### Sheets that contain chlorine: layer spacing and ionisation energy

Layer spacing and ionisation energy, calculated with PBE+D3(BJ) in the unnamed code, for 13 sheets that contain chlorine. Values are below.

| crystal | form | layer spacing (Å) | ionisation energy (eV) |
|---|---|---|---|
| NaNbCl6 | 2 layers | 9.46 | 7.64 |
| Re3Se4Cl | 2 layers | 8.05 | 6.26 |
| Zr2TiSnN4Cl4 | 2 layers | 8.05 | 6.61 |
| GaTeCl | 2 layers | 7.20 | 6.48 |
| MgCl2 | turned 180°, Cl over Cl | 6.40 | 8.23 |
| LuYCl6 | 2 layers | 6.00 | 8.22 |
| MgCdCl4 | 2 layers | 5.89 | 7.90 |
| AlCl3 | 4 layers | 5.87 | 7.77 |
| CdCl2 | 5 layers | 5.87 | 7.93 |
| NiCl2 | 2 layers | 5.75 | 6.54 |
| CuCl2 | 3 layers | 5.72 | 6.59 |
| PdPtCl4 | 2 layers | 5.01 | 6.30 |
| LiBiBr2Cl2 | 3 layers | 4.98 | 6.77 |

No clear link between layer spacing and ionisation energy in this table. NaNbCl6 has the largest layer spacing in the table, 9.46 Å. LiBiBr2Cl2 has the smallest, 4.98 Å.